# Densities of states near the Fermi level for a set of crystals of space group Pm

Listed below are the calculated densities of states near the Fermi level of 7 crystals of space group Pm. The calculations were done with PBE in GPAW. We did not relax the structures again. They had already been relaxed with PBEsol. No calculation is needed for the mean atomic mass, which follows from the formula.

| crystal | DOS within 0.2 eV of the Fermi level (states/eV per atom) | mean atomic mass (u) |
|---|---|---|
| AlCd2Cu | 0.229 | 78.84 |
| NiPd3Si2Ge2 | 0.265 | 72.42 |
| Ti2Mo2Si3Ge | 0.487 | 55.56 |
| HfTa3Si4 | 0.478 | 104.21 |
| AlCd2Pd | 0.357 | 89.56 |
| NiCu2Sn | 0.444 | 76.12 |
| Ta3CrCN3 | 0.157 | 81.11 |

Among the crystals in the table, Ti2Mo2Si3Ge has the highest density of states near the Fermi level (0.487 states/eV per atom) and Ta3CrCN3 has the lowest density of states near the Fermi level (0.157 states/eV per atom). Knowing the mean atomic mass of a crystal in this set tells one little about its density of states near the Fermi level.